### Fermi velocity and net spin moment per atom of crystals of three elements

This table covers 12 crystals of three elements. Its columns give the Fermi velocity and net spin moment per atom, computed with MS2 using VASP. The geometries were fixed in advance. They had been relaxed with PBE. The mean atomic mass is the exception among the columns. It follows from the formula alone.

```
crystal	structure	mean atomic mass (u)	mean Fermi velocity (×10⁵ m/s)	net moment per atom (μB)
FeCoB2	Amm2	34	2.75	0.42
Al2CoNi	P4/mmm	43	7.18	0.27
NbCrN2	P3m1	43	3.54	0.38
MnMoN2	P-6m2	45	1.68	0.76
AlCo2Ni	P-6m2	51	2.93	0.92
AlCo2Cu	P-6m2	52	4.05	0.71
Co2BrN	P3m1	53	1.82	1.23
NaDyS2	R-3m	62	0.87	1.25
AlCo2Ag	P-6m2	63	3.99	0.72
FeCuSe2	P3m1	69	1.88	0.99
Mn2FeIr	Heusler	89	3.89	1.76
Mn2PbSb	P-6m2	110	6.08	1.71
```

In the table, Mn2FeIr has the largest net spin moment per atom. That value is 1.76 μB. At the other end sits Al2CoNi, with 0.27 μB. Put the mean atomic mass next to the net spin moment per atom. Where the mean atomic mass is higher, the net spin moment per atom is mostly larger as well. AlCo2Cu and MnMoN2 break the pattern. The mean atomic mass of AlCo2Cu is higher: 52 u against 45 u. But its net spin moment per atom is smaller: 0.71 μB against 0.76 μB. The same thing happens with AlCo2Ag and AlCo2Ni. AlCo2Ag has a mean atomic mass of 63 u, and AlCo2Ni has 51 u. That gives AlCo2Ag the higher mean atomic mass. But in net spin moment per atom it is 0.72 μB against 0.92 μB, so AlCo2Ag's net spin moment per atom is smaller. Now split the table. 3 crystals contain manganese. Their mean net spin moment per atom is 1.41 μB. The others average 0.77 μB.